Band gaps of crystals that contain aluminium

The band gaps given here for 10 crystals that contain aluminium are calculated values (PW91, VASP). The structures used in these calculations had previously been relaxed with r2SCAN. The column of mean atomic masses follows from the formulas and requires no calculation of the crystals.

```json
[
  {"crystal": "ScAlO3 (C2/c)", "band gap (eV)": 4.0, "mean atomic mass (u)": 24},
  {"crystal": "RbAlF4 (Pmmn)", "band gap (eV)": 7.4, "mean atomic mass (u)": 31},
  {"crystal": "RbAlF4 (P4/mbm)", "band gap (eV)": 7.3, "mean atomic mass (u)": 31},
  {"crystal": "RbAlF4 (P4/mmm)", "band gap (eV)": 7.2, "mean atomic mass (u)": 31},
  {"crystal": "YAl2Si2 (P-3m1)", "band gap (eV)": 0.0, "mean atomic mass (u)": 40},
  {"crystal": "Al2AsP (Pmn2_1)", "band gap (eV)": 1.7, "mean atomic mass (u)": 40},
  {"crystal": "Y2AlN3 (C2/m)", "band gap (eV)": 0.6, "mean atomic mass (u)": 41},
  {"crystal": "BaAl2Pb3Bi2O12 (I4mm)", "band gap (eV)": 0.0, "mean atomic mass (u)": 71},
  {"crystal": "Al3Ga3Sb4As2 (Cm)", "band gap (eV)": 0.4, "mean atomic mass (u)": 77},
  {"crystal": "AlInAuAs3 (Cm)", "band gap (eV)": 0.0, "mean atomic mass (u)": 94}
]
```

The mean atomic mass tends to decrease as the band gap increases: crystals whose band gap is larger mostly have a lower mean atomic mass. Compared with ScAlO3, RbAlF4 (Pmmn) has a larger band gap (7.4 eV against 4.0 eV) and nevertheless a higher mean atomic mass (31 u against 24 u).

Al3Ga3Sb4As2 and YAl2Si2 also depart from the trend. Al3Ga3Sb4As2 has the larger band gap (0.4 eV against 0.0 eV) but the higher mean atomic mass (77 u against 40 u). Grouping the table by whether the crystals contain fluorine gives a mean band gap of 7.3 eV for those 3 crystals and 1.0 eV for the others.